The table below lists the minimum direct gap and mean nearest-neighbour distance of 10 crystals of two elements. All values were calculated with r2SCAN in GPAW 26.7.0.

```json
[
  {"crystal": "YF3", "structure": "Fm-3m", "minimum direct gap (eV)": 6.874, "mean nearest-neighbour distance (Å)": 2.39},
  {"crystal": "RbF", "structure": "zinc blende", "minimum direct gap (eV)": 5.687, "mean nearest-neighbour distance (Å)": 2.68},
  {"crystal": "MgTe", "structure": "NiAs type", "minimum direct gap (eV)": 2.757, "mean nearest-neighbour distance (Å)": 2.97},
  {"crystal": "BaH2", "structure": "rutile", "minimum direct gap (eV)": 2.236, "mean nearest-neighbour distance (Å)": 2.63},
  {"crystal": "AlP", "structure": "P4_2/mnm", "minimum direct gap (eV)": 2.215, "mean nearest-neighbour distance (Å)": 2.36},
  {"crystal": "YSb", "structure": "zinc blende", "minimum direct gap (eV)": 1.748, "mean nearest-neighbour distance (Å)": 3.00},
  {"crystal": "GaP", "structure": "R-3m", "minimum direct gap (eV)": 1.573, "mean nearest-neighbour distance (Å)": 2.30},
  {"crystal": "Na3P", "structure": "Fm-3m", "minimum direct gap (eV)": 1.279, "mean nearest-neighbour distance (Å)": 3.00},
  {"crystal": "ZnTe", "structure": "P6_422", "minimum direct gap (eV)": 1.042, "mean nearest-neighbour distance (Å)": 2.68},
  {"crystal": "RuGe", "structure": "zinc blende", "minimum direct gap (eV)": 0.339, "mean nearest-neighbour distance (Å)": 2.35}
]
```

In these data the mean nearest-neighbour distance does not follow the minimum direct gap in any evident way. The largest minimum direct gap in this set belongs to YF3 (6.874 eV) and the smallest to RuGe (0.339 eV).